Below are the band gap, electron affinity and ionisation energy of 6 films with (11-20) faces. All values come from PBEsol calculations run in CP2K.

```
crystal,crystal structure,film,band gap (eV),electron affinity (eV),ionisation energy (eV)
SrCdF4(11-20),R-3m,4.0 Å,4.44,2.65,7.1
MgGeO3(11-20),R-3,7.4 Å,2.52,4.73,7.3
AlAs(11-20),wurtzite,8.1 Å,1.63,3.77,5.4
SiGe(11-20),wurtzite,"3.9 Å, H-capped",3.05,2.54,5.6
SiGeSn2(11-20),R3m,"6.4 Å, H-capped",1.15,3.48,4.6
CdSe(11-20),NiAs type,8.1 Å,0.78,5.16,5.9
```

For band gap, the range runs from 0.78 eV for CdSe(11-20) up to 4.44 eV for SrCdF4(11-20). With some exceptions, the crystals whose band gap is larger show a smaller electron affinity. The trend does not hold for MgGeO3(11-20) and SiGeSn2(11-20). Although MgGeO3(11-20) has the larger band gap (2.52 eV against 1.15 eV), its electron affinity is larger: 4.73 eV against 3.48 eV.